# Elastic constant C12, Poisson's ratio, density and longitudinal speed of sound of crystals of four elements

Below are 10 crystals of four elements. For each, elastic constant C12, Poisson's ratio, density and longitudinal speed of sound were computed with PET-OMat-S in UPET.

```
crystal,C12 (GPa),Poisson's ratio,density (g/cm³),longitudinal speed of sound (km/s)
VFeNi3Pt3 (P-4m2),166.81,0.31,13.705,4.836
Zr4NbCrN6 (P-3m1),149.92,0.28,7.251,7.537
ZrHf2TiN4 (I4/mmm),126.68,0.27,10.108,6.553
Ta2WMoP4 (P3m1),119.03,0.24,10.439,6.070
ZnBeGe2N4 (I-4),116.40,0.23,5.437,7.736
TiVMnFe (P4mm),107.18,0.29,7.027,6.810
MnFe6PdPt2 (P4mm),101.75,0.33,11.367,4.819
Nb2InAsS4 (P-3m1),56.97,0.35,5.111,4.479
CoCu2PbSe4 (I-42m),51.30,0.39,6.227,3.386
MgZn2Cd3S6 (P3m1),44.02,0.33,4.013,4.609
```

Sort the rows by density, and the elastic constant C12 mostly rises along with it. Compare MnFe6PdPt2 with Zr4NbCrN6. The density is 11.367 g/cm³ for MnFe6PdPt2 and 7.251 g/cm³ for Zr4NbCrN6. The elastic constant C12 is 101.75 GPa and 149.92 GPa. So MnFe6PdPt2 has the higher density and yet the lower elastic constant C12. Split the table. The 3 crystals that contain iron average 10.700 g/cm³ in density, the remaining ones 6.941 g/cm³. VFeNi3Pt3 has the highest density in the table, 13.705 g/cm³. MgZn2Cd3S6 has the lowest density, 4.013 g/cm³.